### Point defects in crystals that contain tellurium: maximum shift of a host atom and outward shift of the neighbours

Here are 14 point defects in crystals that contain tellurium, and for each one we've got the maximum shift of a host atom and outward shift of the neighbours, computed with PBEsol using VASP.

```
crystal,crystal structure,defect,max. shift of a host atom (Å),mean outward shift of neighbours (Å)
ScGeSbTe4,–,"Te-on-Sc antisite, sheet, cell of 28 atoms",1.1,-0.017
PtBiTe,P2_13,"Te-on-Pt antisite, cell of 24 atoms",0.3,0.230
RuTe2,Pa-3,"Te vacancy, cell of 23 atoms",0.3,0.005
Mg2Zn4Te3Se3,P3m1,"Mg vacancy (next to 3 Se and 1 Te), cell of 35 atoms",0.3,-0.195
NiTe2,CdI2 type,"Te-on-Ni antisite, cell of 27 atoms",0.3,0.280
PtTe2,CdI2 type,"Te vacancy, cell of 26 atoms",0.2,0.119
PtTeSe,P3m1,"Se vacancy, cell of 26 atoms",0.2,0.105
Hg2TeSe,P3m1,"Se-on-Hg antisite (next to 1 Se and 3 Te), cell of 36 atoms",0.2,0.070
Zn6TeSe3S2,P3m1,"Se-on-S antisite (site 2 of 2), cell of 36 atoms",0.1,0.091
MgHgTeSe,P3m1,"Se-on-Te antisite, cell of 36 atoms",0.2,-0.150
Cd2Pb3Te2S3,Cm,"Pb-on-Te antisite (site 1 of 2), cell of 30 atoms",0.3,0.000
W3TeS5,–,"W vacancy (next to 6 S), sheet, cell of 26 atoms",0.2,0.005
AgSbTe2,R-3m,"Ag-on-Sb antisite, cell of 28 atoms",0.1,-0.084
ZnHgTeSe,R3m,"Te-on-Se antisite, cell of 28 atoms",0.2,0.122
```

Sorting by maximum shift of a host atom doesn't put outward shift of the neighbours in any recognisable order here. If you split off the 3 crystals that contain platinum, their average outward shift of the neighbours is 0.151 Å, compared with 0.012 Å for the others. The Te-on-Ni antisite in NiTe2 has the largest outward shift of the neighbours here, 0.280 Å. At the other end is the Mg vacancy in Mg2Zn4Te3Se3, with -0.195 Å.